# Calculated lattice parameter a and density of states near the Fermi level of crystals with the Heusler structure

We calculated the lattice parameter a and density of states near the Fermi level of 19 crystals with the Heusler structure with r2SCAN, using GPAW 26.7.0. The results are collected in the table.

| crystal | a (Å) | DOS within 0.2 eV of the Fermi level (states/eV per atom) |
|---|---|---|
| LiCo2Ge | 5.5576 | 0.418 |
| Co2ReGe | 5.8775 | 0.344 |
| LiPd2Si | 5.9243 | 0.397 |
| AlCu2Pt | 5.9534 | 0.303 |
| ZnCu2Ge | 5.9899 | 0.306 |
| LiGaPd2 | 6.0094 | 0.422 |
| LiGa2Ir | 6.0326 | 0.357 |
| MgCu2Ge | 6.0843 | 0.217 |
| AlRu2Mo | 6.0907 | 0.934 |
| V2WMo | 6.1418 | 0.733 |
| ZrZnCu2 | 6.1646 | 0.323 |
| ZrAlCu2 | 6.2089 | 0.296 |
| HfNi2Sn | 6.2291 | 0.498 |
| LiAg2Si | 6.2475 | 0.235 |
| HfAlPd2 | 6.3924 | 0.552 |
| MnPd2Sn | 6.4021 | 0.379 |
| Li2InAg | 6.4667 | 0.288 |
| ScCd2Ru | 6.6256 | 1.067 |
| LiMg2Tl | 6.9006 | 0.223 |

Sorting the crystals by lattice parameter a does not bring the density of states near the Fermi level into any recognisable order.